The values in the table are computed ones: the density, formation energy and volume per atom of 10 crystals of space group Cm that contain tellurium, from MACE-MPA-0+D3(BJ) runs in MACE. The mean atomic mass is not a calculated property here. It is taken straight from the composition given by the formula.

| crystal | density (g/cm³) | formation energy (eV/atom) | volume per atom (Å³) | mean atomic mass (u) |
|---|---|---|---|---|
| BiSb3Te5Se | 7.0 | -0.15 | 30.8 | 129.12 |
| BiSb3Te6 | 6.9 | -0.17 | 32.2 | 133.99 |
| BiSb3Te4Se2 | 6.8 | -0.24 | 30.5 | 124.26 |
| Ag2HgSiTe3Se | 6.4 | -0.08 | 29.6 | 113.27 |
| Ga5InTe5Se | 5.6 | -0.34 | 29.4 | 98.37 |
| Zn3In3As2PTe3 | 5.5 | -0.29 | 28.0 | 92.02 |
| In4Te2SeS | 5.4 | -0.38 | 31.8 | 103.19 |
| Zn3In3AsP2Te3 | 5.3 | -0.28 | 27.5 | 88.36 |
| Ga3TeSe2 | 5.3 | -0.50 | 26.0 | 82.45 |
| Mg2Cd4Te5Se | 5.0 | -0.55 | 33.4 | 101.27 |

Most crystals with a higher formation energy also show a higher density, but this holds as a tendency rather than a rule. The tendency does not hold for Ag2HgSiTe3Se and BiSb3Te6. The formation energy of Ag2HgSiTe3Se is higher, -0.08 eV/atom compared with -0.17 eV/atom, but its density, 6.4 g/cm³, is lower than that of BiSb3Te6, 6.9 g/cm³. Likewise, Zn3In3AsP2Te3 has a higher formation energy than Ga5InTe5Se (-0.28 eV/atom and -0.34 eV/atom), whereas its density, 5.3 g/cm³, is lower than the 5.6 g/cm³ of Ga5InTe5Se. Averaged over the 3 crystals that contain antimony, the formation energy is -0.19 eV/atom. For the remaining crystals the average is -0.35 eV/atom.